This entry collects maximum shift of a host atom, outward shift of the neighbours, gap between filled and empty levels and maximum atomic spin moment for 6 point defects in crystals that contain tellurium. The values come from PBE calculations carried out in VASP.

```
crystal	crystal structure	defect	max. shift of a host atom (Å)	mean outward shift of neighbours (Å)	gap between filled and empty levels (eV)	max. spin moment of an atom (μB)
EuPbTe2	R-3m	Pb-on-Eu antisite, cell of 28 atoms	0.0	0.015	0.217	6.634
MgTe	Cmc2_1	Mg vacancy, +1.5% biaxial strain in the (10-10) plane, cell of 31 atoms	0.1	-0.042	0.000	0.225
Mg3MnTe4	P-4m2	Mn vacancy, cell of 31 atoms	0.1	0.002	0.000	4.156
CsRbTeBr6	F-43m	Rb vacancy, cell of 35 atoms	0.1	0.105	0.000	0.029
WTe2	–	W-on-Te antisite, sheet, cell of 36 atoms	0.2	0.223	0.000	0.882
RbFeTe2	C2/c	Te vacancy, cell of 31 atoms	0.5	0.478	0.332	2.955
```

Where the maximum shift of a host atom is larger, the outward shift of the neighbours is usually larger too, although the relation is not strict. The tendency does not hold for the Mg vacancy in MgTe and the Pb-on-Eu antisite in EuPbTe2. Although the Mg vacancy in MgTe has a larger maximum shift of a host atom (0.1 Å, against 0.0 Å for the Pb-on-Eu antisite in EuPbTe2), its outward shift of the neighbours of −0.042 Å is smaller than the 0.015 Å of the Pb-on-Eu antisite in EuPbTe2. The maximum shift of a host atom is largest for the Te vacancy in RbFeTe2, at 0.5 Å, and smallest for the Pb-on-Eu antisite in EuPbTe2, at 0.0 Å.